We consider 7 films that contain indium. Their density of states near the Fermi level and work function were calculated at the PBEsol level with SIESTA and are listed in the table. Relaxation of the crystal structures had been carried out earlier, with PBE.

| crystal | crystal structure | film | DOS within 0.2 eV of the Fermi level (states/eV per atom) | work function (eV) |
|---|---|---|---|---|
| ScNbInC(10-10) | P6_3mc | 14.1 Å | 0.6 | 2.69 |
| AlIn6(100) | – | 12 Å, In at the surface | 0.5 | 3.76 |
| MnInNi2(110) | Heusler | 4.3 Å | 0.7 | 4.28 |
| La3In(111) | Cu3Au type | 8.8 Å | 1.3 | 2.51 |
| LuInAu2(110) | Heusler | 7.4 Å | 0.5 | 3.94 |
| InMo6(111) | – | 13 Å, In at the surface | 0.9 | 4.27 |
| In3Ni2(0001) | P-3m1 | 5.4 Å | 0.7 | 4.29 |

Sorting the crystals by work function does not bring any clear order into their densities of states near the Fermi level. The values of the work function span a range between La3In(111), at 2.51 eV, and In3Ni2(0001), at 4.29 eV.